Data brief: density, mean nearest-neighbour distance and c-axis product of resistivity and mean free path of crystals of space group R-3m that contain platinum

For each of 10 crystals of space group R-3m that contain platinum, the table gives the density, mean nearest-neighbour distance and c-axis product of resistivity and mean free path as calculated with PBEsol in VASP.

```
crystal   density (g/cm³)  mean nearest-neighbour distance (Å)  c-axis product of resistivity and mean free path (×10⁻¹⁶ Ω m²)
PtSnO2                9.9                                 2.06                                                            42.8
AlCu2Pt              10.9                                 2.57                                                            18.9
Ta2Al3Pt             11.5                                 2.64                                                            14.4
NiCu2Pt              12.9                                 2.50                                                            13.9
AgPt                 16.1                                 2.78                                                            13.8
Cu2AgPt              13.0                                 2.65                                                            11.6
CoNiPt2              16.2                                 2.61                                                            10.9
FeNi2Pt              12.7                                 2.48                                                            10.3
CoPt                 16.2                                 2.62                                                             9.0
Pt                   21.5                                 2.75                                                             5.8
```

On the whole, the c-axis product of resistivity and mean free path falls as the density rises. AgPt and FeNi2Pt run against this: AgPt has the higher density (16.1 g/cm³ against 12.7 g/cm³), yet its c-axis product of resistivity and mean free path is larger, 13.8 ×10⁻¹⁶ Ω m² against 10.3 ×10⁻¹⁶ Ω m². The c-axis product of resistivity and mean free path of PtSnO2 is the largest in the table, at 42.8 ×10⁻¹⁶ Ω m², and that of Pt the smallest, at 5.8 ×10⁻¹⁶ Ω m².